### Crystals that contain carbon and their band gaps

r2SCAN calculations performed in the unnamed plane-wave code provide the band gaps of the 9 crystals that contain carbon collected here. The crystal structures used here had previously been relaxed with HSE06+D3. Unlike the other columns, the mean atomic mass is determined by the formula alone and was not calculated.

| crystal | structure | mean atomic mass (u) | band gap (eV) |
|---|---|---|---|
| AsH2C8SF3 | P-1 | 17.47 | 1.342 |
| H4C9N2O | C2/m | 9.76 | 1.746 |
| PH2C8SF3 | P-1 | 14.54 | 1.758 |
| CuCN | P6mm | 29.85 | 1.786 |
| AuCN | P6mm | 74.33 | 1.815 |
| AgCN | P6mm | 44.63 | 2.415 |
| Se2C | P4_2/mnm | 56.65 | 2.699 |
| H4CSN2 | Pnma | 9.51 | 3.778 |
| H3CF | P2_1/c | 6.81 | 7.650 |

H3CF and AsH2C8SF3 mark the two ends of the band gap range, at 7.650 eV and 1.342 eV respectively. A comparison of the band gap and mean atomic mass columns reveals no consistent trend. Although the band gap of CuCN, 1.786 eV, is almost equal to that of AuCN, 1.815 eV, their mean atomic masses differ clearly, at 29.85 u and 74.33 u.